Here 8 crystals that contain silver are compared by their effective electron mass, band gap and effective hole mass, each value calculated with MS2 as implemented in VASP 6.6.1. These values were computed on structures relaxed beforehand with r2SCAN.

```json
[
  {"crystal": "AlAgSnTe4", "structure": "I-4", "electron mass (mₑ)": 0.40, "band gap (eV)": 0.9, "hole mass (mₑ)": 0.26},
  {"crystal": "Ag3BiS3", "structure": "R3c", "electron mass (mₑ)": 0.42, "band gap (eV)": 0.9, "hole mass (mₑ)": 0.47},
  {"crystal": "Ag3AsS3", "structure": "R3c", "electron mass (mₑ)": 0.46, "band gap (eV)": 1.3, "hole mass (mₑ)": 0.56},
  {"crystal": "Ag3PS3", "structure": "R3c", "electron mass (mₑ)": 0.45, "band gap (eV)": 1.5, "hole mass (mₑ)": 0.60},
  {"crystal": "K2VAgS4", "structure": "Fddd", "electron mass (mₑ)": 5.96, "band gap (eV)": 1.6, "hole mass (mₑ)": 1.26},
  {"crystal": "K4NbVAg2S8", "structure": "F222", "electron mass (mₑ)": 4.48, "band gap (eV)": 1.7, "hole mass (mₑ)": 1.52},
  {"crystal": "Ag2SbPS6", "structure": "Cm", "electron mass (mₑ)": 0.76, "band gap (eV)": 1.1, "hole mass (mₑ)": 1.76},
  {"crystal": "Ti2InAgO6", "structure": "I-42m", "electron mass (mₑ)": 0.37, "band gap (eV)": 1.1, "hole mass (mₑ)": 2.16}
]
```

Next, set effective electron mass against band gap. On the whole, the crystals with a larger effective electron mass are those with a larger band gap. Against the tendency, Ag3BiS3 combines a larger effective electron mass than Ti2InAgO6 (0.42 mₑ against 0.37 mₑ) with a band gap that is smaller (0.9 eV against 1.1 eV). Turning to Ag2SbPS6 and Ag3PS3, we meet another exception. The effective electron mass is larger for Ag2SbPS6 (0.76 mₑ) than for Ag3PS3 (0.45 mₑ), yet the band gap of Ag2SbPS6 is smaller, at 1.1 eV compared with 1.5 eV for Ag3PS3.